For 8 crystals of two elements, the table gives band gaps. The values come from PBEsol+D3 calculations that I run in PySCF 2.15.1. The geometries are those relaxed with r2SCAN, a separate step with another method. No calculation goes into the mean atomic mass. The formula fixes it.

| crystal | structure | band gap (eV) | mean atomic mass (u) |
|---|---|---|---|
| GaS | Pnnm | 1.7 | 51 |
| InP | wurtzite | 0.5 | 73 |
| AlS | Pnnm | 1.7 | 30 |
| GaAs | zinc blende | 0.3 | 72 |
| GaN | zinc blende | 1.6 | 42 |
| HgSe | zinc blende | 0.0 | 140 |
| SnS2 | Fd-3m | 1.1 | 61 |
| InS | Pnnm | 1.3 | 73 |

Of the crystals in the table, 4 contain sulfur. Their mean band gap is 1.4 eV, against 0.6 eV for the others. Crystals with a larger band gap mostly have a lower mean atomic mass, though not without exception. Compare InS with GaAs. The band gap is 1.3 eV for InS and 0.3 eV for GaAs. The mean atomic mass is 73 u and 72 u. So InS has the larger band gap and yet the higher mean atomic mass.